Results for crystals that contain sodium: mean nearest-neighbour distance, elastic constant C11 and bulk modulus

The following table contains calculated values of the mean nearest-neighbour distance, elastic constant C11 and bulk modulus for 9 crystals that contain sodium. The calculations were performed in UPET with PET-OMat-S.

| crystal | mean nearest-neighbour distance (Å) | C11 (GPa) | bulk modulus (GPa) |
|---|---|---|---|
| Ba2NaLiSb2 (P-62m) | 3.2932 | 36.7 | 27.57 |
| NaAsSe2 (R-3m) | 2.8099 | 83.4 | 39.58 |
| NaMgGa2Ge2 (P3m1) | 2.7670 | 66.2 | 45.30 |
| NaNbSe2 (P6_3/mmc) | 2.7229 | 128.0 | 65.60 |
| NaNi2 (cubic Laves) | 2.6039 | 144.0 | 84.48 |
| NaNbS2 (P6_3/mmc) | 2.5963 | 148.6 | 78.46 |
| Cs2NaInF6 (Fm-3m) | 2.3693 | 50.5 | 32.73 |
| NaNbSO2 (P4/mmm) | 2.2584 | 359.7 | 129.35 |
| NaTaO3 (cubic perovskite) | 2.1546 | 436.0 | 192.99 |

The mean nearest-neighbour distance ranges from 2.1546 Å for NaTaO3 to 3.2932 Å for Ba2NaLiSb2. As a rule, though not without exceptions, the crystals with the larger mean nearest-neighbour distance are those with the lower elastic constant C11. The tendency is not followed by NaNbSe2 and Cs2NaInF6. Here NaNbSe2 has the larger mean nearest-neighbour distance, 2.7229 Å compared with 2.3693 Å, while its elastic constant C11 of 128.0 GPa is higher than the value of 50.5 GPa for Cs2NaInF6.